This table collects calculated volume per atom, formation energy and Fermi velocity for 6 crystals of space group P6/mmm that contain aluminium, obtained with PBEsol in VASP.

| crystal | volume per atom (Å³) | formation energy (eV/atom) | mean Fermi velocity (×10⁵ m/s) |
|---|---|---|---|
| ScAl2 | 17.981 | -0.470 | 5.391 |
| ZrAl2 | 17.711 | -0.449 | 6.239 |
| ThAl2 | 22.809 | -0.429 | 4.419 |
| HfAl2 | 17.282 | -0.342 | 5.891 |
| TaAl2 | 15.959 | -0.133 | 4.065 |
| CrAl2 | 13.481 | 0.060 | 2.539 |

Crystals with a larger volume per atom mostly have a lower formation energy. An exception is ThAl2, whose volume per atom of 22.809 Å³ is larger than that of ScAl2 (17.981 Å³), while its formation energy, -0.429 eV/atom, is higher than that of ScAl2, -0.470 eV/atom. The formation energy of CrAl2, 0.060 eV/atom, is the highest value in the table, and that of ScAl2, -0.470 eV/atom, is the lowest.